The table lists the maximum gap near the Fermi level, change in volume per atom and distance to the site's neighbours of 6 point defects in crystals that contain sulfur, calculated with r2SCAN+rVV10 in the unnamed code.

```
crystal     crystal structure                      defect  max. gap near the Fermi level (eV)  change in volume (%)  mean distance to neighbours (Å)
SnS2                   P6_3mc  Pd-doped, cell of 24 atoms                                1.18                 -2.17                             2.42
Ge8Se7S                    Pm                    12.5% Ga                                0.62                 -1.68                             2.56
CdCuAgSiS4                I-4  Au-doped, cell of 32 atoms                                1.15                 -0.75                             2.50
Bi2Te2S                  R-3m  Se-doped, cell of 35 atoms                                0.57                 -0.73                             2.86
InAgS2                  I-42d  Cd-doped, cell of 32 atoms                                0.82                 -0.31                             2.52
GeSnS3                 P2_1/c  Br-doped, cell of 40 atoms                                0.63                  1.56                             2.67
```

Ranked by distance to the site's neighbours, the crystals largely fall in the reverse order in maximum gap near the Fermi level, but the match is not exact. Compare Br-doped GeSnS3 and Ge8Se7S with 12.5% Ga: the distance to the site's neighbours is 2.67 Å for Br-doped GeSnS3 and 2.56 Å for Ge8Se7S with 12.5% Ga, so Br-doped GeSnS3 has the larger distance to the site's neighbours. Its maximum gap near the Fermi level is nevertheless larger, at 0.63 eV against 0.62 eV.